Computed formation energy and shear modulus for crystals that contain sulfur

Using the unnamed code with rVV10, the formation energy and shear modulus were computed for 13 crystals that contain sulfur. The table below summarises the results.

| crystal | structure | formation energy (eV/atom) | shear modulus (GPa) |
|---|---|---|---|
| HfMoS4 | P-6m2 | -1.149 | 23.0 |
| TaMoTe2S2 | P3m1 | -0.586 | 26.5 |
| NbVS4 | P-6m2 | -1.062 | 23.3 |
| Pt3SnS8 | P-3m1 | -0.491 | 30.7 |
| H2SeC6S2I2 | P-1 | 0.163 | 8.9 |
| Zn2HgS3 | P1 | -0.534 | 22.5 |
| Sn4TeS7 | Fmm2 | -0.378 | 12.7 |
| Hf3NbS8 | P-3m1 | -1.529 | 26.8 |
| Ge2SeS | Pm | -0.344 | 22.2 |
| Ge4SeS3 | R3m | -0.373 | 22.4 |
| Sn4Se7S | P3m1 | -0.324 | 17.2 |
| MoSnS4 | P2/m | -0.538 | 25.7 |
| WSnTeS3 | P2_1/m | -0.319 | 9.1 |

No crystal in the table exceeded Pt3SnS8 in shear modulus (30.7 GPa), and none fell below H2SeC6S2I2 (8.9 GPa). On the whole, where the formation energy was higher, the shear modulus was lower.

One exception was Pt3SnS8, whose formation energy of -0.491 eV/atom was higher than the -1.149 eV/atom of HfMoS4, while its shear modulus, 30.7 GPa, was higher than that of HfMoS4, 23.0 GPa. For Sn4TeS7 and Ge4SeS3, the formation energy was close (-0.378 eV/atom and -0.373 eV/atom), whereas the shear modulus was not: 12.7 GPa for Sn4TeS7 and 22.4 GPa for Ge4SeS3. Splitting the table gave a mean shear modulus of 16.1 GPa for the 3 crystals that contain tellurium and of 22.3 GPa for the others. It should be kept in mind that calculations of this kind did not establish that each crystal could be prepared, and some existed only in theory.